# Crystals of space group C2/m compared by mean nearest-neighbour distance and formation energy

For 11 crystals of space group C2/m we give the mean nearest-neighbour distance and formation energy. All values were computed with LDA using CP2K 2026.2. These results say nothing about whether every crystal listed can actually be made. Some of them exist only on paper.

| crystal | mean nearest-neighbour distance (Å) | formation energy (eV/atom) |
|---|---|---|
| AlGa2Cu3O6 | 1.87 | −1.80 |
| GaInCu2O4 | 1.89 | −1.39 |
| ZrO2 | 1.99 | −3.70 |
| Zn3SiGe2N6 | 1.99 | −0.32 |
| YSc2AlN4 | 2.17 | −1.99 |
| ScInN2 | 2.23 | −1.18 |
| Sb2AsPF | 2.38 | −0.45 |
| Na2In3AgS6 | 2.64 | −0.85 |
| Na3YIn2S6 | 2.67 | −1.34 |
| SbAsTe3 | 2.90 | −0.05 |
| Bi2TeSe2 | 2.92 | −0.29 |

The mean nearest-neighbour distance ranges from 1.87 Å for AlGa2Cu3O6 to 2.92 Å for Bi2TeSe2. There is a general tendency for the formation energy to increase with the mean nearest-neighbour distance. The tendency does not hold for Na3YIn2S6 and Zn3SiGe2N6. Although Na3YIn2S6 has the larger mean nearest-neighbour distance of the two (2.67 Å, 1.99 Å), its formation energy of −1.34 eV/atom is lower than the −0.32 eV/atom of Zn3SiGe2N6.